Mean nearest-neighbour distance, maximum zone-centre phonon frequency without LO shift and minimum optical phonon frequency of crystals of space group P6_222 from calculation

Below are the calculated mean nearest-neighbour distance, maximum zone-centre phonon frequency without LO shift and minimum optical phonon frequency of 13 crystals of space group P6_222. All values come from PET-OMat-S calculations in UPET.

```
crystal	mean nearest-neighbour distance (Å)	max. phonon at Γ, no LO shift (cm⁻¹)	min. optical phonon at Γ (cm⁻¹)
MoPb2	2.99	146	34
TaAs2	2.80	207	53
TaAl2	2.72	333	-77
TaGe2	2.68	238	84
TaSi2	2.59	398	106
WSi2	2.58	415	138
YAl2P	2.57	446	-150
TaVSi4	2.55	425	84
SnO2	1.95	860	-134
TiO2	1.82	964	-39
GeO2	1.75	978	-148
SiO2	1.62	1167	13
CO2	1.40	1209	-245
```

The largest mean nearest-neighbour distance belongs to MoPb2 (2.99 Å). The smallest belongs to CO2 (1.40 Å). Crystals with a larger mean nearest-neighbour distance mostly have a lower maximum zone-centre phonon frequency without LO shift. The tendency fails for TaAl2 and TaGe2. Although TaAl2 has the larger mean nearest-neighbour distance, 2.72 Å against 2.68 Å, its maximum zone-centre phonon frequency without LO shift of 333 cm⁻¹ is higher than the 238 cm⁻¹ of TaGe2.

In the table of phonon frequencies, imaginary modes are listed as negative values. A structure with such a mode is not stable in the form given.